**Results for point defects in crystals that contain fluorine: defect formation energy and maximum atomic spin moment**

This table holds defect formation energy and maximum atomic spin moment of 15 point defects in crystals that contain fluorine, each computed with PBEsol using Quantum ESPRESSO 7.5.

\begin{tabular}{lrrrr}
\hline
crystal & crystal structure & defect & defect formation energy (eV) & max. spin moment of an atom (μB) \\
\hline
Mg3NF3 & Pm-3m & F vacancy, cell of 27 atoms & 6.6 & 0.0 \\
KF & rock salt & F vacancy, cell of 31 atoms & 6.3 & 0.0 \\
Mg3FeF8 & Cmmm & F vacancy (site 1 of 3), cell of 23 atoms & 5.9 & 3.3 \\
Mn3NiF8 & P2/m & F vacancy (site 3 of 4), cell of 23 atoms & 4.8 & 4.1 \\
LaOF & P4/nmm & La interstitial, cell of 25 atoms & 4.6 & 0.2 \\
FeOF & Pmn2\_1 & Fe vacancy, cell of 23 atoms & 4.4 & 3.2 \\
Cs2SiF6 & Fm-3m & Cu interstitial, cell of 37 atoms & 4.1 & 0.3 \\
AlF3 & Cmcm & Al vacancy (site 1 of 2), cell of 23 atoms & 3.7 & 0.5 \\
CaF2 & fluorite & O interstitial, cell of 49 atoms & 3.6 & 1.4 \\
CsRbKCrF6 & F-43m & Rb vacancy, cell of 39 atoms & 3.1 & 2.2 \\
Li2MnF4 & Cmmm & Mn vacancy, cell of 27 atoms & 2.5 & 3.6 \\
BaF2 & fluorite & Ba vacancy, cell of 23 atoms & 1.9 & 0.2 \\
GaF3 & R-3c & F interstitial, cell of 33 atoms & 1.7 & 0.7 \\
LiF & I4/mmm & Li vacancy, −1.6\% biaxial strain in the (001) plane, cell of 31 atoms & 0.9 & 0.1 \\
NaF & rock salt & Na vacancy, cell of 31 atoms & 0.8 & 0.1 \\
\hline
\end{tabular}

Across these entries the defect formation energy and the maximum atomic spin moment vary without a clear pattern between them. The defect formation energy is highest for the F vacancy in Mg3NF3 and lowest for the Na vacancy in NaF, at 6.6 eV and 0.8 eV.